Results for crystals of space group P4/mbm: density, minimum direct gap and mean nearest-neighbour distance

The table lists the density, minimum direct gap and mean nearest-neighbour distance of 6 crystals of space group P4/mbm, calculated with PBEsol in GPAW.

```
crystal  density (g/cm³)  minimum direct gap (eV)  mean nearest-neighbour distance (Å)
CsPbI3             5.080                      1.3                                3.304
AgNbO3             6.939                      0.8                                2.082
NaNbO3             4.612                      2.0                                2.079
Rb3SiH7            2.897                      2.8                                2.059
K3SiH7             1.709                      2.9                                2.013
Na3SiH7            1.548                      2.2                                1.890
```

- At 2.9 eV, the minimum direct gap of K3SiH7 is the largest in the set, and at 0.8 eV, that of AgNbO3 is the smallest.
- Crystals with a larger minimum direct gap mostly have a lower density.
- Rb3SiH7 and Na3SiH7 run against this tendency: Rb3SiH7 has the larger minimum direct gap (2.8 eV against 2.2 eV), yet its density is higher, 2.897 g/cm³ against 1.548 g/cm³.